**Elastic constant C33 and mean nearest-neighbour distance of crystals of space group I4/mmm**

The table below lists elastic constant C33 and mean nearest-neighbour distance for 14 crystals of space group I4/mmm, all calculated with MACE-MPA-0 in MACE 0.3.16.

| crystal | C33 (GPa) | mean nearest-neighbour distance (Å) |
|---|---|---|
| HfTa2C3 | 713.96 | 2.23 |
| Zr2WC3 | 653.93 | 2.24 |
| HfTi2CN2 | 578.13 | 2.15 |
| Ti5C2N3 | 573.23 | 2.11 |
| V7Co | 298.34 | 2.55 |
| ZrV2Si2 | 264.51 | 2.49 |
| Ta8Pd | 263.85 | 2.85 |
| Nb3Pd4 | 261.57 | 2.73 |
| TaNi2Si2 | 251.72 | 2.35 |
| Co2Si2Ge | 199.33 | 2.40 |
| LiAu8 | 135.95 | 2.87 |
| Ca5S4O | 129.33 | 2.65 |
| BaMnBiP | 70.88 | 2.87 |
| NaAgSe | 45.69 | 2.62 |

In general, a higher elastic constant C33 goes with a smaller mean nearest-neighbour distance in this table. An exception shows up with V7Co, whose elastic constant C33 of 298.34 GPa is higher than that of TaNi2Si2 (251.72 GPa). Its mean nearest-neighbour distance, 2.55 Å, is nonetheless larger than the 2.35 Å of TaNi2Si2. Ta8Pd and Co2Si2Ge break the pattern as well. The elastic constant C33 of Ta8Pd is higher, at 263.85 GPa compared with 199.33 GPa, but its mean nearest-neighbour distance (2.85 Å) is larger than that of Co2Si2Ge (2.40 Å).